**Maximum zone-centre phonon frequency without LO shift and elastic constant C12 across crystals that contain carbon**

Here are the maximum zone-centre phonon frequency without LO shift and elastic constant C12 of 14 crystals that contain carbon, as obtained from PET-OMAD-S calculations with UPET.

```
crystal      structure  max. phonon at Γ, no LO shift (cm⁻¹)  C12 (GPa)
Y6SiPbC2        P4/mmm                                 508.9       26.0
Sc3AlC           Pm-3m                                 450.2       37.0
Si4SnC5           P3m1                                 898.5      101.3
TiNbC              R3m                                 671.9      102.9
Ta3Al2Si2C3        R3m                                 698.2      108.7
NbPbC2           P-3m1                                 642.5      118.5
Zr2HfC2N          P3m1                                 643.2      120.2
W2Si3C5            R3m                                 833.8      139.9
VWC              I-4m2                                 830.4      157.6
Ta6CN2            P312                                 689.8      171.0
Hf2NbC2N          I4mm                                 639.9      197.4
VAlC2             P3m1                                 729.0      217.0
NbRuCN           P-6m2                                 593.9      278.9
Ta3W2C5         I4/mmm                                 704.7      298.9
```

I could not find a consistent link between the elastic constant C12 and the maximum zone-centre phonon frequency without LO shift in these data. A close match in elastic constant C12 does not mean a close maximum zone-centre phonon frequency without LO shift. Si4SnC5 and TiNbC have 101.3 GPa and 102.9 GPa, but 898.5 cm⁻¹ and 671.9 cm⁻¹.